In this experiment 11 crystals of space group P4/mmm were calculated with RPA@r2SCAN in VASP, and their formation energies are set out below. No relaxation was performed at this stage. The structures had already been relaxed with r2SCAN. The mean atomic mass is not a calculated result. It follows directly from the chemical formula.

\begin{tabular}{lrr}
\hline
crystal & formation energy (eV/atom) & mean atomic mass (u) \\
\hline
TaIr & -0.632 & 187 \\
TaPd & -0.305 & 144 \\
In2Ir & -0.201 & 141 \\
NbCo2Ru & -0.103 & 78 \\
TiAl2Pt & -0.715 & 74 \\
SrAgO2 & -1.610 & 57 \\
CdCoO2 & -0.986 & 51 \\
Al4Ni3Rh & -0.716 & 48 \\
Al4GaCo5 & -0.454 & 47 \\
CaCuO2 & -1.953 & 34 \\
SrLiO2 & -2.085 & 32 \\
\hline
\end{tabular}

No crystal in the table exceeds NbCo2Ru in formation energy (-0.103 eV/atom), and none falls below SrLiO2 (-2.085 eV/atom). On the whole, the mean atomic mass is higher where the formation energy is higher. A departure from this is found for NbCo2Ru and TaIr. Although the formation energy of NbCo2Ru is higher (-0.103 eV/atom versus -0.632 eV/atom), its mean atomic mass is lower (78 u versus 187 u). For the 4 crystals that contain oxygen, the mean formation energy comes to -1.659 eV/atom. The remaining crystals average -0.447 eV/atom.